Below are the lattice parameter a, density of states near the Fermi level and density of 7 crystals of space group R-3m that contain carbon. None of these numbers comes from experiment. They were all calculated in SIESTA 5.4.2 at the vdW-DF-C09 level.

```json
[
  {"crystal": "Hf5Al2C3", "a (Å)": 3.265, "DOS within 0.2 eV of the Fermi level (states/eV per atom)": 0.2, "density (g/cm³)": 10.428},
  {"crystal": "Zr4WC5", "a (Å)": 3.258, "DOS within 0.2 eV of the Fermi level (states/eV per atom)": 0.2, "density (g/cm³)": 8.267},
  {"crystal": "Zr5C2N3", "a (Å)": 3.264, "DOS within 0.2 eV of the Fermi level (states/eV per atom)": 0.3, "density (g/cm³)": 7.062},
  {"crystal": "Hf5C2N3", "a (Å)": 3.224, "DOS within 0.2 eV of the Fermi level (states/eV per atom)": 0.2, "density (g/cm³)": 13.457},
  {"crystal": "Ti5C2N3", "a (Å)": 3.007, "DOS within 0.2 eV of the Fermi level (states/eV per atom)": 0.3, "density (g/cm³)": 5.268},
  {"crystal": "CrPC", "a (Å)": 2.633, "DOS within 0.2 eV of the Fermi level (states/eV per atom)": 0.7, "density (g/cm³)": 4.932},
  {"crystal": "SiC", "a (Å)": 2.868, "DOS within 0.2 eV of the Fermi level (states/eV per atom)": 0.3, "density (g/cm³)": 3.017}
]
```

In this set, Hf5C2N3 has the highest density: 13.457 g/cm³. SiC lies at the other end, with 3.017 g/cm³. Now compare density of states near the Fermi level and density. Crystals with a higher density of states near the Fermi level mostly have a lower density. This is a tendency, not a strict rule. Here is a case that breaks the rule. CrPC has a density of states near the Fermi level of 0.7 states/eV per atom, SiC one of 0.3 states/eV per atom. So the density of states near the Fermi level is higher for CrPC. Its density is 4.932 g/cm³, though, and that is higher than 3.017 g/cm³ for SiC.